Densities for crystals of space group P4/mmm

For 12 crystals of space group P4/mmm, the table shows densities. These are results of PBE calculations run in VASP. Mean atomic mass is not a calculated result. It follows from the formula.

| crystal | mean atomic mass (u) | density (g/cm³) |
|---|---|---|
| MgWH5 | 30 | 6.62 |
| Mg5SnN2 | 34 | 3.11 |
| CaCu3C2 | 42 | 5.50 |
| Si4Sn | 46 | 3.37 |
| Zn4SiN | 51 | 5.63 |
| Ga2SbP3 | 59 | 5.46 |
| Cu5Mo | 69 | 9.06 |
| Ti5W | 71 | 6.94 |
| TaBr5 | 97 | 3.06 |
| InSb2As3 | 97 | 5.82 |
| CdSnSe2 | 97 | 6.50 |
| LaTlS2 | 102 | 6.20 |

The lowest density is that of TaBr5, 3.06 g/cm³. The highest is that of Cu5Mo, 9.06 g/cm³. In this set, the mean atomic mass does not follow the density in any clear way. Among the crystals, the 3 that contain tin average 4.33 g/cm³ in density. The others average 6.03 g/cm³.